## A comparison of band gap and refractive index across crystals that contain titanium

The band gap and refractive index shown below were computed for 6 crystals that contain titanium using PBE in Quantum ESPRESSO. The geometries were taken from an earlier relaxation with LDA.

\begin{tabular}{lrr}
\hline
crystal & band gap (eV) & long-wavelength refractive index \\
\hline
TiO2 (Fd-3m) & 3.435 & 1.781 \\
CaTiO3 (P4mm) & 2.259 & 2.352 \\
SrTiO3 (P4mm) & 1.952 & 2.487 \\
BaTiO3 (P4mm) & 1.914 & 2.520 \\
PbTiO3 (P4mm) & 1.622 & 2.720 \\
TiO2 (P4\_2/mnm) & 1.930 & 2.781 \\
\hline
\end{tabular}

A higher refractive index generally goes along with a smaller band gap in this set. An example of an exception is provided by TiO2 (P4_2/mnm) and BaTiO3. The refractive index is higher for TiO2 (P4_2/mnm) (2.781) than for BaTiO3 (2.520), but the band gap is larger for TiO2 (P4_2/mnm), at 1.930 eV against 1.914 eV. The series CaTiO3 2.352, SrTiO3 2.487, BaTiO3 2.520 shows the refractive index rising at every step as one element descends its group.